# Outward shift of the neighbours and maximum gap near the Fermi level of tin vacancies in crystals that contain oxygen

We list 13 tin vacancies in crystals that contain oxygen in the table below. Each row shows the outward shift of the neighbours and maximum gap near the Fermi level of one crystal. These values were computed with r2SCAN in the unnamed plane-wave code.

| crystal | crystal structure | defect | mean outward shift of neighbours (Å) | max. gap near the Fermi level (eV) |
|---|---|---|---|---|
| GeSnO4 | P2/c | Sn vacancy, cell of 23 atoms | 0.03 | 1.17 |
| GeSn3O8 | P2/m | Sn vacancy (site 1 of 2), cell of 47 atoms | 0.03 | 1.21 |
| Sn3PbO8 | Cmmm | Sn vacancy (site 2 of 2), cell of 23 atoms | 0.04 | 0.52 |
| SnO2 | Pbcn | Sn vacancy, cell of 47 atoms | 0.04 | 0.94 |
| Si3Sn9O16 | C222 | Sn vacancy (site 2 of 3), cell of 27 atoms | 0.13 | 1.82 |
| Cd2GeSnO6 | R3 | Sn vacancy, cell of 39 atoms | 0.13 | 1.44 |
| Ba2TiSnO6 | Amm2 | Sn vacancy, cell of 39 atoms | 0.14 | 2.86 |
| Ba3ZrSn2O9 | P-3m1 | Sn vacancy, cell of 44 atoms | 0.16 | 3.39 |
| Mg2GeSnO6 | R3 | Sn vacancy, cell of 39 atoms | 0.18 | 2.60 |
| CdSnO3 | R32 | Sn vacancy, cell of 29 atoms | 0.22 | 0.70 |
| Cd2SnO4 | Pbam | Sn vacancy, cell of 27 atoms | 0.23 | 0.40 |
| Cd3Cu2Sn3O8 | C2 | Sn vacancy (site 1 of 2), cell of 31 atoms | 0.32 | 0.51 |
| SnSiO4 | C222_1 | Sn vacancy, cell of 23 atoms | 0.48 | 1.57 |

The Sn vacancy in Ba3ZrSn2O9 has the largest maximum gap near the Fermi level in the table, at 3.39 eV. The Sn vacancy in Cd2SnO4 has the smallest, at 0.40 eV. In this table, the maximum gap near the Fermi level and the outward shift of the neighbours show no clear relation. The Sn vacancy in Sn3PbO8 has a maximum gap near the Fermi level of 0.52 eV, close to the 0.51 eV of the Sn vacancy in Cd3Cu2Sn3O8. Its outward shift of the neighbours of 0.04 Å is clearly apart from the 0.32 Å of the Sn vacancy in Cd3Cu2Sn3O8. Consider the 4 crystals that contain cadmium. Their maximum gap near the Fermi level has a mean of 0.76 eV. The other crystals have a mean maximum gap near the Fermi level of 1.79 eV.